Films that contain oxygen compared by band gap, mean nearest-neighbour distance and surface energy

I ran PBE+U calculations in SIESTA for 6 films that contain oxygen, and the table collects the resulting band gap, mean nearest-neighbour distance and surface energy.

| crystal | crystal structure | film | band gap (eV) | mean nearest-neighbour distance (Å) | surface energy (J/m²) |
|---|---|---|---|---|---|
| TiO2(010) | Pnma | 3.8 Å | 3.748 | 1.8499 | 0.4 |
| BiVO4(110) | I4_1/amd | 7.8 Å | 2.396 | 1.8500 | 0.5 |
| HfTiO4(100) | I-4m2 | 7.8 Å | 3.117 | 1.9270 | 0.8 |
| Cu2O(111) | Pn-3m | 9.9 Å | 0.704 | 1.8741 | 0.8 |
| ZrTiO4(100) | P2_1 | 9.9 Å | 2.575 | 1.9741 | 1.2 |
| InCuO2(10-10) | R-3m | 5.8 Å | 0.000 | 1.9039 | 1.3 |

The largest mean nearest-neighbour distance in the table belongs to ZrTiO4(100), at 1.9741 Å, and the smallest to TiO2(010), at 1.8499 Å. Crystals with a higher surface energy mostly turn out to have a larger mean nearest-neighbour distance as well. InCuO2(10-10) and HfTiO4(100) break the pattern. With 1.3 J/m², InCuO2(10-10) has the higher surface energy (against 0.8 J/m² for HfTiO4(100)), while its mean nearest-neighbour distance of 1.9039 Å is smaller than the 1.9270 Å of HfTiO4(100).